**Calculated distance to the site's neighbours, maximum gap near the Fermi level and change in volume per atom for point defects in crystals that contain zinc**

The table below lists the distance to the site's neighbours, maximum gap near the Fermi level and change in volume per atom of 8 point defects in crystals that contain zinc, all calculated with r2SCAN in VASP.

| crystal | crystal structure | defect | mean distance to neighbours (Å) | max. gap near the Fermi level (eV) | change in volume (%) |
|---|---|---|---|---|---|
| ZnSnSb2 | I-42d | Al-doped, cell of 32 atoms | 2.69 | 0.3 | -1.45 |
| HgZnTe2 | P6_3mc | 25% P | 2.45 | 0.4 | -9.79 |
| K4ZnAs2 | R-3m | Au-doped, cell of 28 atoms | 2.43 | 0.9 | 0.03 |
| ZnCd4Se5 | I-4m2 | 4% P | 2.49 | 1.1 | -0.55 |
| Mg2Zn3O5 | Cm | 16.7% Au | 2.25 | 1.1 | 2.02 |
| LiZnP | half-Heusler | 25% Ga | 2.53 | 1.2 | 3.50 |
| MgZn4O5 | Cm | 20% N | 1.96 | 1.2 | -0.42 |
| Mg7ZnO8 | P2/m | As-doped, cell of 32 atoms | 2.36 | 1.7 | 8.08 |

Looking down the column, As-doped Mg7ZnO8 has the largest maximum gap near the Fermi level in the table (1.7 eV), while Al-doped ZnSnSb2 has the smallest (0.3 eV). One trend stands out: when the change in volume per atom is larger, the maximum gap near the Fermi level is in most cases larger too. Exceptions do occur, such as Mg2Zn3O5 with 16.7% Au compared with MgZn4O5 with 20% N. With 2.02 % against -0.42 %, Mg2Zn3O5 with 16.7% Au has the larger change in volume per atom, but its maximum gap near the Fermi level (1.1 eV) is smaller than that of MgZn4O5 with 20% N (1.2 eV). Of the crystals listed, 3 contain oxygen. Their mean maximum gap near the Fermi level is 1.3 eV, while the others have a mean of 0.8 eV.